# Results for point defects in crystals that contain silicon: outward shift of the neighbours and defect formation energy

The table below lists outward shift of the neighbours and defect formation energy for 7 point defects in crystals that contain silicon, all calculated with PBEsol in GPAW.

```
crystal	crystal structure	defect	mean outward shift of neighbours (Å)	defect formation energy (eV)
Si7Ge2C	Cm	Ge vacancy (next to 2 Ge and 2 Si), cell of 29 atoms	-0.37	1.6
SiGe2Sn	P-4m2	Si vacancy, cell of 31 atoms	-0.41	2.1
Be2SiGeAs4	I-4	Si-on-Be antisite (site 2 of 2), cell of 40 atoms	0.12	2.2
Si15Ge	Amm2	Si vacancy (site 4 of 8), cell of 31 atoms	-0.18	3.3
Si5Ge	Imm2	Si vacancy (next to 4 Si), cell of 29 atoms	-0.34	3.5
Si3Ge2	Cm	Ge vacancy (next to 4 Si), cell of 29 atoms	-0.29	3.6
SiGe5Sn2	R3m	Ge-on-Sn antisite (next to 1 Ge and 3 Sn), cell of 32 atoms	-0.13	-0.3
```

There is no obvious pattern connecting defect formation energy with outward shift of the neighbours in the table. For defect formation energy, the range runs from -0.3 eV for the Ge-on-Sn antisite in SiGe5Sn2 up to 3.6 eV for the Ge vacancy in Si3Ge2.